The density, c/a ratio and shortest interatomic distance given below for 6 crystals that contain antimony come from calculations with PBE+D3(BJ) in the unnamed plane-wave code.

```
crystal      structure  density (g/cm³)   c/a  shortest distance (Å)
CsV3Sb5         P6/mmm             6.35  1.68                   2.72
Ge2Sb2Te5        P-3m1             6.30  4.12                   2.83
GeSb4Te7         P-3m1             6.57  5.50                   2.97
Sb2Te3     tetradymite             6.61  6.97                   3.00
SnSb2Te4          R-3m             6.58  9.42                   3.01
GeSb2Te4          R-3m             6.56  9.46                   2.96
```

- Of all the crystals listed, Sb2Te3 has the highest density (6.61 g/cm³) and Ge2Sb2Te5 the lowest (6.30 g/cm³).
- As a rule, though not in every case, the crystals with a larger shortest interatomic distance are also those with a higher density.
- Ge2Sb2Te5 and CsV3Sb5 run against this tendency. Although the shortest interatomic distance of Ge2Sb2Te5 is larger, 2.83 Å as against 2.72 Å, its density (6.30 g/cm³) is lower than that of CsV3Sb5 (6.35 g/cm³).